The table covers 11 films with (010) faces. Each row gives band gap, surface energy, electron affinity and ionisation energy as calculated with r2SCAN, using GPAW.

```
crystal           crystal structure    film  band gap (eV)  surface energy (J/m²)  electron affinity (eV)  ionisation energy (eV)
CaH2(010)                      Pnma   5.4 Å            3.9                    0.7                     0.9                     4.7
NaHS(010)                    P2_1/m   9.0 Å            3.8                    0.3                     1.9                     5.7
NaMoO3F(010)                 P2_1/m   7.4 Å            3.5                    0.4                     5.0                     8.5
NaNO2(010)                     Imm2   8.1 Å            2.2                    0.4                     4.4                     6.5
Al4Sb2AsP(010)                   Cm   4.1 Å            2.1                    0.6                     3.6                     5.7
ZnBeHgTe3(010)                   Cm   6.4 Å            1.9                    0.3                     3.6                     5.4
V2O5(010)                      Pmmn   5.8 Å            1.8                    0.8                     5.2                     6.9
Ta2O5(010)                     Cmmm  19.5 Å            1.4                    0.8                     4.5                     5.9
Mg3SnPb2Se6(010)               C2/m  12.4 Å            1.1                    0.4                     3.3                     4.4
PbSnS2(010)                    Amm2   6.2 Å            1.0                    0.4                     4.0                     4.9
Al5GaSb6(010)                    Cm   6.6 Å            0.3                    0.7                     4.8                     5.1
```

The ionisation energy and the electron affinity mostly go together. A higher ionisation energy usually comes with a larger electron affinity. Against this tendency, NaHS(010) has a higher ionisation energy than PbSnS2(010) (5.7 eV against 4.9 eV) and yet a smaller electron affinity (1.9 eV against 4.0 eV). CaH2(010) has the smallest electron affinity, 0.9 eV, and V2O5(010) the largest, 5.2 eV. The crystals that contain oxygen (4 of them) have a mean electron affinity of 4.8 eV, the others one of 3.2 eV.